## Table of crystals of space group P-6m2 that contain silver with mean nearest-neighbour distance, density of states near the Fermi level and density

I computed mean nearest-neighbour distance, density of states near the Fermi level and density for 14 crystals of space group P-6m2 that contain silver with PBE, using GPAW. The results are in the table. Unlike the other columns, the mean atomic mass needs no calculation. The formula gives it.

```
crystal,mean atomic mass (u),mean nearest-neighbour distance (Å),DOS within 0.2 eV of the Fermi level (states/eV per atom),density (g/cm³)
InAg3,110,2.93,0.265,9.37
Al6CoAg,41,2.50,0.498,4.24
Al2CuAg,56,2.64,0.251,6.07
In2Cu2AgAu,110,2.71,0.231,10.15
MgAg4Ge,88,2.74,0.285,8.07
Ag6TeC,98,2.49,0.270,8.30
Sr2AgAuP2,90,2.80,0.031,6.31
CuAgSn2,102,2.69,0.381,7.88
Al2AgPdSn2,84,2.72,0.337,6.69
Mg2In3Ag3,90,2.99,0.297,7.15
Cu2AgSn,88,2.57,0.440,7.96
CoAg3,96,2.77,0.711,9.79
Sr2AgAuAs2,105,2.88,0.031,6.82
AlCu2Ag,65,2.49,0.360,6.52
```

The density ranges from 4.24 g/cm³ for Al6CoAg to 10.15 g/cm³ for In2Cu2AgAu. The density and the mean atomic mass tend to rise together in this table. MgAg4Ge and Sr2AgAuAs2 go against this. MgAg4Ge has the higher density (8.07 g/cm³ against 6.82 g/cm³), yet its mean atomic mass is lower: 88 u against 105 u. More room per atom explains the result. Sr2AgAuAs2 has heavier atoms than MgAg4Ge, but a volume per atom of 25.547 Å³ against 18.125 Å³ makes it the less dense of the two.